The table below lists the defect formation energy and outward shift of the neighbours of 8 point defects in crystals that contain phosphorus, which I calculated with PBEsol in VASP.

<table>
<tr><th>crystal</th><th>crystal structure</th><th>defect</th><th>defect formation energy (eV)</th><th>mean outward shift of neighbours (Å)</th></tr>
<tr><td>InP</td><td>rock salt</td><td>In vacancy, cell of 31 atoms</td><td>2.04</td><td>0.1</td></tr>
<tr><td>CaCuP</td><td>P6_3/mmc</td><td>P vacancy, cell of 23 atoms</td><td>3.84</td><td>0.1</td></tr>
<tr><td>Al4GaP5</td><td>Imm2</td><td>Ga-on-P antisite (next to 4 Al), cell of 30 atoms</td><td>3.69</td><td>0.1</td></tr>
<tr><td>CuP2</td><td>P2_1/c</td><td>P-on-Cu antisite, cell of 24 atoms</td><td>2.16</td><td>0.1</td></tr>
<tr><td>Ga2In4As3P3</td><td>Cm</td><td>As-on-P antisite (site 3 of 3), cell of 24 atoms</td><td>-0.03</td><td>0.1</td></tr>
<tr><td>GaBP2</td><td>P3m1</td><td>P-on-Ga antisite, cell of 36 atoms</td><td>1.54</td><td>0.0</td></tr>
<tr><td>AlInSbP</td><td>P3m1</td><td>Al-on-In antisite, cell of 36 atoms</td><td>-0.32</td><td>-0.1</td></tr>
<tr><td>Al3P2N</td><td>C222</td><td>N-on-P antisite (site 1 of 3), cell of 24 atoms</td><td>-0.66</td><td>-0.3</td></tr>
</table>

- Of all the crystals in the table, the P vacancy in CaCuP came out with the highest defect formation energy, 3.84 eV, while the N-on-P antisite in Al3P2N came out with the lowest defect formation energy, -0.66 eV.
- There was a general tendency for a higher defect formation energy to go with a larger outward shift of the neighbours.
- This did not hold for the P-on-Ga antisite in GaBP2 compared with the As-on-P antisite in Ga2In4As3P3. With a higher defect formation energy of 1.54 eV against -0.03 eV, the P-on-Ga antisite in GaBP2 still had a smaller outward shift of the neighbours, 0.0 Å against 0.1 Å.

Defect energies were computed for neutral defects, with atoms exchanged with the pure elements.